The formation energy, mean nearest-neighbour distance and effective electron mass of 11 crystals of space group P-4m2 were calculated with r2SCAN in VASP and are listed below.

```
crystal,formation energy (eV/atom),mean nearest-neighbour distance (Å),electron mass (mₑ)
GaIn5P6,-0.379,2.514,0.1
Hf3GeO8,-3.219,1.991,0.4
AlBN2,-1.170,1.695,0.4
B2AsN,0.024,1.783,0.3
Zr3HfSe8,-1.268,2.671,0.6
LiIn3P2Te2,-0.560,2.633,0.1
GaAlSb2,-0.240,2.666,0.1
AlGaIn2P4,-0.481,2.424,0.2
CsRb3Ag2Bi2F12,-2.464,2.460,0.7
CdPbSe2,-0.556,2.750,0.3
YGaAs2,-0.700,2.580,0.2
```

The highest formation energy belongs to B2AsN, at 0.024 eV/atom. The lowest belongs to Hf3GeO8, at -3.219 eV/atom. Crystals with a larger effective electron mass mostly have a lower formation energy. Counterexample: B2AsN and LiIn3P2Te2. Effective electron mass: 0.3 mₑ and 0.1 mₑ. Formation energy: 0.024 eV/atom and -0.560 eV/atom. So B2AsN has the larger effective electron mass and yet the higher formation energy. Average formation energy of the 4 crystals that contain gallium: -0.450 eV/atom. Of the others: -1.316 eV/atom.